For 8 crystals of the NiAs type that contain nitrogen, density and lattice parameter a were computed. The method was PET-OMat-S, and the program was UPET. The table shows the results. The mean atomic mass comes from the formula, not from the calculations.

| crystal | density (g/cm³) | mean atomic mass (u) | a (Å) |
|---|---|---|---|
| TaN | 14.83 | 97.5 | 2.91 |
| GdN | 9.02 | 85.6 | 3.46 |
| NbN | 8.12 | 53.5 | 3.00 |
| GaN | 6.94 | 41.9 | 3.01 |
| FeN | 7.22 | 34.9 | 2.77 |
| MnN | 6.81 | 34.5 | 2.82 |
| VN | 6.18 | 32.5 | 2.75 |
| AlN | 3.95 | 20.5 | 2.85 |

Sorted by mean atomic mass, the crystals show a mostly rising lattice parameter a. A crystal with a higher mean atomic mass usually has a larger lattice parameter a. Compare TaN and GaN. For TaN, the mean atomic mass is 97.5 u, for GaN it is 41.9 u. So the mean atomic mass of TaN is higher. But the lattice parameter a of TaN, 2.91 Å, is smaller than that of GaN, 3.01 Å. FeN and AlN likewise do not follow the tendency. For FeN, the mean atomic mass is 34.9 u. For AlN, it is 20.5 u. The lattice parameter a is 2.77 Å for FeN and 2.85 Å for AlN. So FeN has the higher mean atomic mass, but its lattice parameter a is smaller. The lattice parameter a is largest for GdN (3.46 Å) and smallest for VN (2.75 Å).